## Maximum gap near the Fermi level, change in volume per atom and distance to the site's neighbours across point defects in crystals that contain hafnium

The table below covers 6 point defects in crystals that contain hafnium and gives the maximum gap near the Fermi level, change in volume per atom and distance to the site's neighbours of each. optB88-vdW calculations in CP2K supply every value.

| crystal | crystal structure | defect | max. gap near the Fermi level (eV) | change in volume (%) | mean distance to neighbours (Å) |
|---|---|---|---|---|---|
| HfS2 | CdI2 type | 8.33% N, +3% biaxial strain in the (0001) plane | 0.767 | −2.78 | 2.06 |
| HfTiGe2O8 | Pmm2 | 6.25% Cl | 1.314 | 3.15 | 2.51 |
| ZrHf2S6 | P-3m1 | I-doped, cell of 36 atoms | 0.721 | 2.16 | 2.96 |
| HfSe2 | CdI2 type | 5.56% In | 0.572 | 0.24 | 2.79 |
| Hf2SeS3 | P3m1 | In-doped, cell of 24 atoms | 0.606 | 0.06 | 2.64 |
| Ba2ZrHfO6 | P4/mmm | Ni-doped, cell of 40 atoms | 2.143 | −2.71 | 2.00 |

At 2.143 eV, the maximum gap near the Fermi level of Ni-doped Ba2ZrHfO6 is the largest in the table. HfSe2 with 5.56% In sits at the other end with 0.572 eV. Crystals with a larger distance to the site's neighbours mostly have a smaller maximum gap near the Fermi level. Compare HfTiGe2O8 with 6.25% Cl with HfS2 with 8.33% N: HfTiGe2O8 with 6.25% Cl has a larger distance to the site's neighbours (2.51 Å against 2.06 Å), and still its maximum gap near the Fermi level is larger (1.314 eV against 0.767 eV). For the 3 crystals that contain sulfur, the maximum gap near the Fermi level averages 0.698 eV, compared with 1.343 eV for the rest.